Table of band gaps for crystals that contain mercury

The table lists the band gaps of 9 crystals that contain mercury, calculated with PBEsol+D3(BJ) in SIESTA. All calculations start from structures previously relaxed with PBE. The mean atomic mass is not a result of the calculations. It follows from the formula.

```
crystal         structure  mean atomic mass (u)  band gap (eV)
Zn3HgS4                Cm                  65.6           1.19
Mg4Zn3HgTe6Se2         Cm                  88.6           1.18
Mg2ZnHgTe3Se         Aem2                  97.0           1.00
Mg4ZnHg3Te6Se2         Cm                 105.5           0.78
Mg2Hg2Te3Se          Pmm2                 113.9           0.61
HgTe               P3_121                 164.1           0.52
AlInHgO4              R3m                  58.1           0.16
Hg3SiO5            P4/nmm                  78.9           0.00
CdHgTeSe             P3m1                 129.9           0.00
```

No systematic dependence of the mean atomic mass on the band gap is apparent. Crystals that contain zinc, 4 in total, average 1.04 eV in band gap. The remaining crystals average 0.26 eV.